The table gives minimum direct gaps of 9 crystals that contain nitrogen. These are calculated values, obtained with PBE+D4 in CP2K. All geometries come from a prior relaxation with PBE+D3(BJ). Unlike the other columns, mean atomic mass is not a calculated value. It is set by the formula.

```
crystal  structure  mean atomic mass (u)  minimum direct gap (eV)
InSbPN        P3m1                  70.4                     0.29
GaAlN2        Amm2                  31.2                     1.61
Al2PN        P-6m2                  24.7                     0.69
AlBN2         Amm2                  16.5                     2.76
B4PN3         Pmm2                  14.5                     1.25
AlB3N4        Imm2                  14.4                     3.05
BNO2          Pmm2                  14.2                     0.33
AlB5N6       P-6m2                  13.8                     3.23
AlB5N6         R32                  13.8                     3.73
```

The minimum direct gap ranges from 0.29 eV for InSbPN to 3.73 eV for AlB5N6 (R32). In most cases, a larger minimum direct gap goes with a lower mean atomic mass. GaAlN2 and BNO2 go against this. GaAlN2 has the larger minimum direct gap (1.61 eV against 0.33 eV), yet its mean atomic mass is higher: 31.2 u against 14.2 u. Grouped by whether they contain aluminium: mean minimum direct gap is 2.51 eV for the 6 that do and 0.62 eV for those that do not.